The table lists lattice parameter a, minimum optical phonon frequency and elastic constant C44 for 9 crystals with the Heusler structure, calculated with MACE-MPA-0 in MACE 0.3.16.

| crystal | a (Å) | min. optical phonon at Γ (cm⁻¹) | C44 (GPa) |
|---|---|---|---|
| MnMo2Si | 5.99 | -60.8 | 72.05 |
| NbAlMo2 | 6.38 | 47.5 | 55.26 |
| LiPdSn2 | 6.81 | 56.3 | 13.00 |
| Cd2AgAu | 6.76 | 74.3 | 37.65 |
| TiZn2Pt | 6.18 | 93.5 | 108.13 |
| TiZn2Co | 5.99 | 104.2 | 105.71 |
| AlRu2W | 6.11 | 107.3 | 135.46 |
| VCd2Rh | 6.54 | 107.4 | 85.45 |
| GaCo2Re | 5.85 | 109.0 | 108.72 |

There is a general tendency for a higher minimum optical phonon frequency to go with a higher elastic constant C44. The comparison of LiPdSn2 with MnMo2Si runs against the tendency: the minimum optical phonon frequency of LiPdSn2 is higher (56.3 cm⁻¹ against -60.8 cm⁻¹), whereas its elastic constant C44 is lower (13.00 GPa against 72.05 GPa). The same kind of deviation appears for VCd2Rh and TiZn2Pt. With 107.4 cm⁻¹, VCd2Rh has the higher minimum optical phonon frequency of the two (against 93.5 cm⁻¹ for TiZn2Pt), and yet its elastic constant C44 of 85.45 GPa is lower than the value of 108.13 GPa for TiZn2Pt. In the table of phonon frequencies below, a negative value stands for an imaginary frequency, which means that the structure is not stable in this form.